## Band gap and mean nearest-neighbour distance across crystals that contain nitrogen

For 7 crystals that contain nitrogen, band gap and mean nearest-neighbour distance were calculated with r2SCAN+rVV10 using VASP. The results are tabulated below. The mean atomic mass is derived from the formula rather than computed.

| crystal | structure | band gap (eV) | mean atomic mass (u) | mean nearest-neighbour distance (Å) |
|---|---|---|---|---|
| InN | P-6m2 | 0.000 | 64 | 2.0899 |
| Nb2AlN | P6_3/mmc | 0.000 | 57 | 2.3644 |
| YAlIn2N4 | P2/m | 0.759 | 50 | 2.2053 |
| Ga2PN | Amm2 | 0.175 | 46 | 1.9495 |
| InBN2 | Cmm2 | 0.262 | 38 | 1.5929 |
| ZnSiN2 | P-6m2 | 0.000 | 30 | 1.8213 |
| GaB2N3 | Fmm2 | 3.309 | 22 | 1.5180 |

Of the crystals listed, Nb2AlN has the largest mean nearest-neighbour distance (2.3644 Å) and GaB2N3 the smallest mean nearest-neighbour distance (1.5180 Å). A larger mean nearest-neighbour distance generally goes with a higher mean atomic mass in this set. The trend does not hold for Nb2AlN and InN. With 2.3644 Å against 2.0899 Å, the mean nearest-neighbour distance of Nb2AlN is larger, while its mean atomic mass, 57 u against 64 u, is lower.